## Manganese vacancies, calculated maximum shift of a host atom, outward shift of the neighbours and defect formation energy

Calculations with SevenNet-0 in SevenNet gave the maximum shift of a host atom, outward shift of the neighbours and defect formation energy of 11 manganese vacancies, which are listed here.

```
crystal     crystal structure                                                defect  max. shift of a host atom (Å)  mean outward shift of neighbours (Å)  defect formation energy (eV)
LiMnAs                 P4/nmm                          Mn vacancy, cell of 23 atoms                           0.04                                −0.004                           0.3
Na2Mn2SbAs               P4mm                          Mn vacancy, cell of 23 atoms                           0.19                                −0.039                           0.1
MnGa4                   Im-3m                          Mn vacancy, cell of 29 atoms                           0.11                                −0.107                           1.0
MnCr2S4                spinel                          Mn vacancy, cell of 27 atoms                           0.10                                 0.014                           1.2
Mn3Si                   Fm-3m  Mn vacancy (next to 4 Mn and 4 Si), cell of 31 atoms                           0.09                                −0.077                           0.8
MnInNi2               Heusler                          Mn vacancy, cell of 31 atoms                           0.11                                 0.087                           1.0
CaMnSi                 P4/nmm                          Mn vacancy, cell of 23 atoms                           0.10                                −0.012                           0.9
Mn2CoCuSb2                R3m            Mn vacancy (4-fold site), cell of 23 atoms                           0.09                                −0.022                           0.0
MnB2                   P6/mmm                          Mn vacancy, cell of 23 atoms                           0.01                                −0.007                           1.1
MnNi3              Cu3Au type                          Mn vacancy, cell of 31 atoms                           0.01                                −0.011                           1.7
MnS                      R-3m                          Mn vacancy, cell of 27 atoms                           0.10                                 0.097                          −1.0
```

Sorting by the outward shift of the neighbours does not bring the maximum shift of a host atom into any recognizable order. At 0.097 Å, the outward shift of the neighbours of the Mn vacancy in MnS is the largest in the set. That of the Mn vacancy in MnGa4, −0.107 Å, is the smallest.

Neutral defects are assumed throughout. The reference for exchanged atoms is the pure elements.